Computed band gap, effective hole mass and effective electron mass for crystals of space group C222

We calculate the band gap, effective hole mass and effective electron mass of 10 crystals of space group C222 with PBEsol, using Quantum ESPRESSO 7.5, and collect the values in the table below. Unlike the other columns, the mean atomic mass requires no calculation beyond the formula. Whether each of these crystals can actually be made lies outside what such calculations show, and some exist only on paper.

```
crystal       mean atomic mass (u)  band gap (eV)  hole mass (mₑ)  electron mass (mₑ)
MgZn5O6                         37          1.033            0.53                0.18
Al6AsP5                         33          1.324            0.32                0.31
B6SbAsP4                        32          0.684            0.27                0.34
ZnBe2F6                         22          5.982            3.67                0.79
AlGaIn4As2P4                    69          0.615            0.12                0.06
Y2Sc5InN8                       39          0.403            0.37                0.23
TiC2O6                          19          2.766            1.97                1.97
Al4Cu2AsPSe4                    55          0.770            0.35                0.18
In6AsP5                         77          0.386            0.08                0.03
Zn5TeSeS3                       63          1.286            0.35                0.13
```

In general, the mean atomic mass falls as the effective electron mass rises, although not in every case. The tendency does not hold between Y2Sc5InN8 and MgZn5O6: the effective electron mass is 0.23 mₑ for Y2Sc5InN8 and 0.18 mₑ for MgZn5O6, but the mean atomic mass is 39 u for Y2Sc5InN8 and 37 u for MgZn5O6, so Y2Sc5InN8 has the higher mean atomic mass. The effective electron mass ranges from 0.03 mₑ for In6AsP5 to 1.97 mₑ for TiC2O6.